Computed values: density, lattice parameter a and minimum direct gap of crystals of space group P31m

CP2K 2026.2 was used with LDA to calculate the density, lattice parameter a and minimum direct gap of 9 crystals of space group P31m. The table gives the results.

\begin{tabular}{lrrr}
\hline
crystal & density (g/cm³) & a (Å) & minimum direct gap (eV) \\
\hline
AlGa5N6 & 5.76 & 5.4579 & 2.372 \\
AlGa5Sb6 & 5.49 & 7.4005 & 0.155 \\
Zn5CdTe6 & 5.89 & 7.4431 & 1.215 \\
Si5SnC6 & 4.23 & 5.4073 & 2.349 \\
AlGa5As6 & 5.14 & 6.8641 & 0.595 \\
Si6GeC5 & 3.64 & 5.5030 & 1.456 \\
AlGa5P6 & 3.93 & 6.5995 & 1.400 \\
Si5GeC6 & 3.83 & 5.3168 & 2.276 \\
Al5GaN6 & 3.87 & 5.3566 & 4.081 \\
\hline
\end{tabular}

Where the lattice parameter a is larger, the minimum direct gap is mostly smaller. AlGa5N6 is an exception. Its lattice parameter a is larger than that of Si5GeC6, 5.4579 Å against 5.3168 Å. Yet its minimum direct gap is larger, 2.372 eV against 2.276 eV. With 5.3168 Å and 5.3566 Å, the lattice parameter a of Si5GeC6 and Al5GaN6 is nearly the same. The minimum direct gap of Si5GeC6 is 2.276 eV, that of Al5GaN6 is 4.081 eV.

LDA tends to underestimate volumes a little. This makes the densities slightly high.